**Densities for a set of crystals that contain hafnium**

For 10 crystals that contain hafnium we tabulate the densities. These are computed results, obtained with PET-OMAD-S using UPET. The column of mean atomic masses needs no calculation, since it comes straight from the formula.

```
crystal            mean atomic mass (u)  density (g/cm³)
ZrHf5 (P-6m2)                    163.95           12.633
Hf2Ag (I4/mmm)                   154.95           12.898
HfSn2 (P6_222)                   138.64           10.566
Hf2NbWGe8 (Pmmm)                 101.23           10.277
ZrHf2CN2 (Immm)                   81.37           11.452
Hf3Nb2N5 (C2/m)                   79.13           11.874
HfSnS4 (Pmma)                     70.91            4.775
HfNb2CN2 (I4/mmm)                 67.39           10.142
ZrHf2B6 (R-3m)                    57.01            9.595
Hf3C3N8 (Imm2)                    48.83            8.039
```

The density ranges from 4.775 g/cm³ for HfSnS4 up to 12.898 g/cm³ for Hf2Ag. The mean atomic mass and the density tend to rise together: a higher mean atomic mass mostly goes with a higher density.

Compare HfSn2 with Hf3Nb2N5. The mean atomic mass is 138.64 u for HfSn2 and 79.13 u for Hf3Nb2N5, so HfSn2 has the higher mean atomic mass, but its density is lower: 10.566 g/cm³ against 11.874 g/cm³. The larger volume per atom of HfSn2 accounts for its lower density compared with Hf3Nb2N5, despite its heavier atoms. Density equals mean atomic mass over volume per atom, and the volumes are 21.8 Å³ and 11.1 Å³ respectively. HfSnS4 also departs from the pattern when set against ZrHf2B6: its mean atomic mass is higher (70.91 u against 57.01 u), yet its density is lower (4.775 g/cm³ against 9.595 g/cm³). Density is mean atomic mass divided by volume per atom. For HfSnS4 the volume per atom is 24.7 Å³, larger than the 9.9 Å³ of ZrHf2B6, and this is why HfSnS4 ends up less dense even with the heavier atoms.